## Calculated maximum atomic spin moment and degree of spin polarisation near the Fermi level of crystals that contain ruthenium

The 8 crystals that contain ruthenium in the table below are compared by their maximum atomic spin moment and degree of spin polarisation near the Fermi level, which were computed with GPAW at the PBEsol level. Unlike the other columns, the mean atomic mass was not calculated but taken from the formula of each crystal.

| crystal | structure | max. spin moment of an atom (μB) | mean atomic mass (u) | degree of spin polarisation (%) |
|---|---|---|---|---|
| AgRu | P4/mmm | 0.001 | 104.47 | 3 |
| Al2CuPtRu2 | P-4m2 | 0.521 | 85.79 | 22 |
| Co6PdRu | Pmm2 | 1.711 | 70.14 | 20 |
| LaRu2BiO6 | P4/mmm | 0.355 | 64.60 | 24 |
| AlRuBi2O6 | R-3 | 0.712 | 64.20 | 86 |
| HfRuSn2O6 | P4/mmm | 0.711 | 61.30 | 7 |
| Sr2HfRuO6 | I4/m | 1.384 | 55.08 | 93 |
| Sc2RuBiO6 | R3 | 0.754 | 49.60 | 95 |

At 95 %, the degree of spin polarisation near the Fermi level of Sc2RuBiO6 is the highest in the table, whereas AgRu has the lowest degree of spin polarisation near the Fermi level, with 3 %. In most cases, the crystals with a higher mean atomic mass are the ones whose degree of spin polarisation near the Fermi level is lower, so the two properties tend to change in opposite directions.

One exception can be seen when comparing Al2CuPtRu2 with HfRuSn2O6. Although Al2CuPtRu2 has the higher mean atomic mass (85.79 u against 61.30 u), its degree of spin polarisation near the Fermi level of 22 % is higher than that of HfRuSn2O6, which is 7 %. A useful comparison is between LaRu2BiO6 and AlRuBi2O6: their mean atomic mass is very similar at 64.60 u and 64.20 u, while their degree of spin polarisation near the Fermi level is clearly different at 24 % and 86 %. Among the 5 crystals that contain oxygen, the degree of spin polarisation near the Fermi level averages 61 %, whereas the other crystals average 15 %.